### Computed values for films that contain niobium: surface energy, mean nearest-neighbour distance and work function

The table covers 11 films that contain niobium. Its columns give the surface energy, mean nearest-neighbour distance and work function, as calculated with r2SCAN in VASP 6.6.1.

| crystal | crystal structure | film | surface energy (J/m²) | mean nearest-neighbour distance (Å) | work function (eV) |
|---|---|---|---|---|---|
| NbNi3(100) | Pmmn | 6.3 Å | 2.3 | 2.487 | 4.730 |
| TaNbC(11-20) | P3m1 | 7.8 Å | 3.4 | 2.119 | 3.460 |
| TiNbC2(11-20) | R-3m | 6.2 Å | 3.6 | 2.069 | 3.789 |
| NbO(110) | Pm-3m | 6.9 Å | 2.7 | 1.991 | 2.930 |
| Nb2C(100) | Pnma | 21.7 Å | 3.3 | 2.163 | 3.241 |
| Ta2NbP3(10-10) | P-62m | 4.9 Å | 2.5 | 2.505 | 4.398 |
| TaNb2Al9(001) | Immm | 5.7 Å | 2.2 | 2.698 | 4.434 |
| HfNbC2(110) | P4/mmm | 6.8 Å | 1.6 | 2.218 | 3.326 |
| NbAlRu2(110) | P4/mmm | 4.4 Å | 2.4 | 2.565 | 4.616 |
| TiNbAl6(010) | C2/m | 5.7 Å | 2.1 | 2.684 | 4.416 |
| TaNbAsP(010) | Imm2 | 10.2 Å | 2.6 | 2.523 | 4.683 |

Crystals with a higher surface energy mostly have a smaller mean nearest-neighbour distance. Compare NbAlRu2(110) and HfNbC2(110). The surface energy is 2.4 J/m² for NbAlRu2(110) and 1.6 J/m² for HfNbC2(110). The mean nearest-neighbour distance is 2.565 Å for NbAlRu2(110) and 2.218 Å for HfNbC2(110). So NbAlRu2(110) has the higher surface energy but the larger mean nearest-neighbour distance. The mean surface energy is 3.0 J/m² for the 4 crystals that contain carbon. It is 2.4 J/m² for the rest.